Computed values of formation energy and volume per atom for crystals of space group I4/mmm

The table below lists the formation energy and volume per atom of 8 crystals of space group I4/mmm, as calculated with vdW-DF-cx in SIESTA. It should be kept in mind that the mean atomic mass depends only on the formula and is not a computed result.

| crystal | mean atomic mass (u) | formation energy (eV/atom) | volume per atom (Å³) |
|---|---|---|---|
| TlCu2Se2 | 98 | -0.1953 | 21.15 |
| CaMg2Sn2S5 | 49 | -1.3653 | 21.94 |
| Mg2CdSn2S5 | 56 | -1.0113 | 21.29 |
| Mg2HgSn2S5 | 65 | -0.9623 | 21.38 |
| AlAu2 | 140 | -0.3485 | 16.48 |
| Pb3SeO2 | 122 | -0.7232 | 22.18 |
| P2SeO2 | 35 | -0.4185 | 12.84 |
| Ca4Bi2O | 85 | -1.7066 | 26.02 |

Of the crystals listed, TlCu2Se2 has the highest formation energy (-0.1953 eV/atom), while Ca4Bi2O has the lowest formation energy (-1.7066 eV/atom). Crystals with a higher formation energy are generally found to have a smaller volume per atom, although the trend is not followed in every case. The trend does not hold for TlCu2Se2 and P2SeO2: although TlCu2Se2 has the higher formation energy of the two (-0.1953 eV/atom against -0.4185 eV/atom), its volume per atom of 21.15 Å³ is larger than the 12.84 Å³ of P2SeO2.